For 9 crystals that contain arsenic, the mean nearest-neighbour distance and minimum direct gap were calculated with PBE in Quantum ESPRESSO 7.5. The results follow.

```
crystal     structure  mean nearest-neighbour distance (Å)  minimum direct gap (eV)
BaPbAsBr         Pmm2                                 2.98                     1.03
BaMg2As2        P-3m1                                 2.85                     1.35
Y4CdAs4S          R3m                                 2.72                     1.47
SrZnAsF        P4/nmm                                 2.55                     0.71
GaInAsP           R3m                                 2.51                     0.15
Al4AsP3            Cm                                 2.39                     1.73
B3BiSbAs         P3m1                                 2.19                     0.41
Li2BiAsF12        P-1                                 1.92                     2.77
B3AsPN           P3m1                                 1.80                     0.21
```

Of all entries, BaPbAsBr has the largest mean nearest-neighbour distance, at 2.98 Å. B3AsPN has the smallest, at 1.80 Å. No clear relation between minimum direct gap and mean nearest-neighbour distance is apparent in this table.